Density and lattice parameter a computed for a set of crystals with the spinel structure

The table lists density and lattice parameter a for 9 crystals with the spinel structure, calculated with MACE-MPA-0 in MACE 0.3.16. The mean atomic mass in the table comes from the formula of each crystal rather than from the calculations.

```
crystal  density (g/cm³)    a (Å)  mean atomic mass (u)
MgAl2S4            2.560  10.2327                  29.5
Co2SiO4            4.980   8.2427                  30.0
Co2CuO4            5.964   8.1764                  35.1
ZnAl2S4            3.193  10.0988                  35.4
Ti2CuS4            3.775  10.0388                  41.1
ZnCr2S4            3.886  10.0577                  42.5
ZnCo2S4            4.606   9.6489                  44.5
Sc2CdS4            3.434  10.8540                  47.2
In2NiS4            4.766  10.5106                  59.5
```

In lattice parameter a, the table spans from Co2CuO4, at 8.1764 Å, up to Sc2CdS4, at 10.8540 Å. In most pairs of crystals, the one with the higher density has the smaller lattice parameter a.

The tendency does not hold for In2NiS4 and Ti2CuS4. Although the density of In2NiS4 is higher (4.766 g/cm³ compared with 3.775 g/cm³), its lattice parameter a of 10.5106 Å is larger than the 10.0388 Å of Ti2CuS4. The same kind of deviation appears for Sc2CdS4 and MgAl2S4. With 3.434 g/cm³, Sc2CdS4 has the higher density of the two (against 2.560 g/cm³ for MgAl2S4), and yet its lattice parameter a of 10.8540 Å is larger than the value of 10.2327 Å for MgAl2S4.